Listed are 10 crystals of space group I-4m2 together with their minimum direct gap, mean nearest-neighbour distance, minimum optical phonon frequency and isotopically pure lattice thermal conductivity at 300 K. The values were calculated in VASP with PBEsol.

```
crystal      minimum direct gap (eV)  mean nearest-neighbour distance (Å)  min. optical phonon at Γ (cm⁻¹)  lattice thermal conductivity at 300 K, single isotopes (W/(m K))
Al2BN3                           3.1                                1.764                           260.83                                                              58.9
Al2BP3                           0.9                                2.202                           117.19                                                              44.1
AlIn2N3                          0.5                                2.037                           103.77                                                              71.1
Si2Ge                            0.5                                2.382                            94.00                                                              72.8
Si2Sn                            0.2                                2.487                            60.81                                                              35.4
MgZn2Se2S                        1.8                                2.414                            60.62                                                              11.6
KLiMgTe2                         2.3                                2.995                            60.59                                                               0.9
AlGa2In2As5                      0.2                                2.513                            46.44                                                              15.7
ZnCd2Se3                         0.6                                2.547                            41.37                                                               5.7
Cd3TeSe2                         0.4                                2.675                            36.16                                                               4.5
```

In general, a higher minimum optical phonon frequency goes together with a smaller mean nearest-neighbour distance in this set, although the relation is not strict. The tendency does not hold for KLiMgTe2 and ZnCd2Se3. With a minimum optical phonon frequency of 60.59 cm⁻¹, KLiMgTe2 exceeds ZnCd2Se3 (41.37 cm⁻¹) in this respect, but its mean nearest-neighbour distance of 2.995 Å is larger than that of ZnCd2Se3, which is 2.547 Å. The 4 crystals that contain aluminium have a mean minimum optical phonon frequency of 132.06 cm⁻¹, against 58.92 cm⁻¹ for the remaining entries.